# Results for point defects in crystals that contain tellurium: change in volume per atom and distance to the site's neighbours

For 15 point defects in crystals that contain tellurium, the change in volume per atom and distance to the site's neighbours were calculated with LDA, using Quantum ESPRESSO 7.5. The results are given in the table below.

```
crystal     crystal structure                      defect  change in volume (%)  mean distance to neighbours (Å)
MgCdTe2                P4/mmm  In-doped, cell of 32 atoms                  0.47                            2.951
Pt4Te4Se3S               P3m1                      25% As                 -2.96                            2.516
ZnCd5Te6                 P3m1                      20% Sb                 -0.61                            3.052
MnTe                NiAs type   I-doped, cell of 32 atoms                  1.26                            2.807
HgCdTe2                   R3m                      25% In                  2.10                            2.837
CdHg2Te3                 C222  Zn-doped, cell of 24 atoms                 -1.84                            2.629
HgPbTeS                   R3m  Zn-doped, cell of 32 atoms                 -1.42                            2.618
Na6MnTe4               P6_3mc                    12.5% Sb                 -1.39                            2.555
Mo2TeSe2S                P3m1                      25% Sb                  5.79                            2.930
Cd2TeSe                  P3m1  Sb-doped, cell of 36 atoms                 -0.34                            2.700
Pb4Te2SeS                 R3m                      25% Al                 -8.80                            2.758
Hg4TeSe2S                Amm2                    6.25% Cu                 -2.51                            2.406
Hg6TeSe3S2               P3m1  Br-doped, cell of 48 atoms                  1.45                            2.916
MoTe2                P6_3/mmc                      25% In                  3.99                            3.062
MoTeSe                  P-6m2                      25% As                 -1.79                            2.531
```

- The largest distance to the site's neighbours in the table belongs to MoTe2 with 25% In, at 3.062 Å, and the smallest to Hg4TeSe2S with 6.25% Cu, at 2.406 Å.
- On the whole, a larger change in volume per atom goes together with a larger distance to the site's neighbours in this table.
- The tendency does not hold for every pair. For HgCdTe2 with 25% In, the change in volume per atom is larger than for ZnCd5Te6 with 20% Sb (2.10 % and -0.61 %), but the distance to the site's neighbours is smaller (2.837 Å and 3.052 Å).